For this table we took 12 crystals that contain oxygen and ran G0W0@PBE calculations in VASP 6.6.1 to get their minimum direct gaps. Before any of this, the crystal structures had been relaxed with PBE. The mean atomic mass was simply worked out from each formula and was not part of the calculated results.

```
crystal,minimum direct gap (eV),mean atomic mass (u)
LaAgSO (P4/nmm),2.106,73.7
Sr2HfPbO6 (Fm-3m),3.326,65.7
ZrHfO4 (I-4m2),6.056,55.6
CaWO4 (I4_1/a),5.988,48.0
Y2O3 (P6/mmm),3.889,45.2
HfSiO4 (F-43m),7.034,45.1
LaAlO3 (R-3c),6.040,42.8
BaCaTi2O6 (Pmm2),4.363,36.9
GeO2 (P4_12_12),5.831,34.9
SiGeO4 (P6_3),7.497,27.5
Al3GaO6 (R-3),7.085,24.7
CaHClO (P6_3mc),7.732,23.1
```

When we lined up mean atomic mass against minimum direct gap, the crystals with a higher mean atomic mass mostly had a smaller minimum direct gap, though not in every case. ZrHfO4 and BaCaTi2O6 were among the cases that broke the trend. With 55.6 u, ZrHfO4 had a mean atomic mass that was higher than the 36.9 u of BaCaTi2O6, and still its minimum direct gap of 6.056 eV was larger than the 4.363 eV of BaCaTi2O6. The largest minimum direct gap in the table belonged to CaHClO (7.732 eV), and the smallest minimum direct gap belonged to LaAgSO (2.106 eV). Y2O3 and HfSiO4 had nearly the same mean atomic mass, 45.2 u and 45.1 u, but clearly different minimum direct gaps, 3.889 eV and 7.034 eV.